The table lists 6 crystals of space group P4/mmm that contain silver. For each, it gives the maximum zone-centre phonon frequency without LO shift and density of states near the Fermi level. All values were calculated with r2SCAN in VASP 6.6.1.

```
crystal  max. phonon at Γ, no LO shift (cm⁻¹)  DOS within 0.2 eV of the Fermi level (states/eV per atom)
La2CuAg                                113.86                                                       0.89
AgHgO                                  489.04                                                       0.39
CuAgPt2                                205.18                                                       0.69
AgAuO                                  450.62                                                       0.22
SrAgO2                                 559.63                                                       0.15
TiAl2Ag                                341.72                                                       0.46
```

Compare the density of states near the Fermi level with the maximum zone-centre phonon frequency without LO shift. Crystals with a higher density of states near the Fermi level mostly have a lower maximum zone-centre phonon frequency without LO shift. This is a tendency, not a rule. An exception is AgHgO compared with AgAuO. Its density of states near the Fermi level is higher: 0.39 states/eV per atom versus 0.22 states/eV per atom. Its maximum zone-centre phonon frequency without LO shift is higher: 489.04 cm⁻¹ versus 450.62 cm⁻¹. The top value of the density of states near the Fermi level belongs to La2CuAg: 0.89 states/eV per atom. The bottom value belongs to SrAgO2: 0.15 states/eV per atom. Consider the crystals that contain oxygen. There are 3 of them. On average their density of states near the Fermi level is 0.25 states/eV per atom, against 0.68 states/eV per atom for the others.